**The mean nearest-neighbour distance and density of states near the Fermi level of films that contain titanium**

We look at 10 films that contain titanium in this table. The columns hold the mean nearest-neighbour distance and density of states near the Fermi level. Every value was calculated with the unnamed code using PBEsol.

\begin{tabular}{lrrrr}
\hline
crystal & crystal structure & film & mean nearest-neighbour distance (Å) & DOS within 0.2 eV of the Fermi level (states/eV per atom) \\
\hline
Ti3Cr2N5(100) & C2/m & 4.2 Å & 1.859 & 0.44 \\
Ti6NO(10-11) & P-31c & 8.0 Å & 2.024 & 1.01 \\
ZrTi2NbN4(11-20) & R3m & 7.7 Å & 2.048 & 0.51 \\
TiTaC2(11-20) & R-3m & 7.7 Å & 2.110 & 0.34 \\
Ti2SeS(11-20) & P-6m2 & 6.6 Å & 2.382 & 0.77 \\
Ti2CoCuSb2(11-20) & R3m & 4.2 Å & 2.404 & 1.55 \\
TiTaAl2Ru4(11-20) & R-3m & 6.4 Å & 2.557 & 0.66 \\
HfTiSi3Ge(100) & – & 9 Å, Ge at the surface & 2.561 & 0.46 \\
Ti2Cr2BiSb3(10-10) & – & 14 Å, Bi at the surface & 2.715 & 0.56 \\
TiTaAl4(010) & Amm2 & 7.8 Å & 2.731 & 0.51 \\
\hline
\end{tabular}

Start with the extremes. TiTaAl4(010) has the largest mean nearest-neighbour distance in the table, at 2.731 Å. Ti3Cr2N5(100) has the smallest, at 1.859 Å. In this table, knowing the density of states near the Fermi level of a crystal tells you little about its mean nearest-neighbour distance. The two are not clearly linked.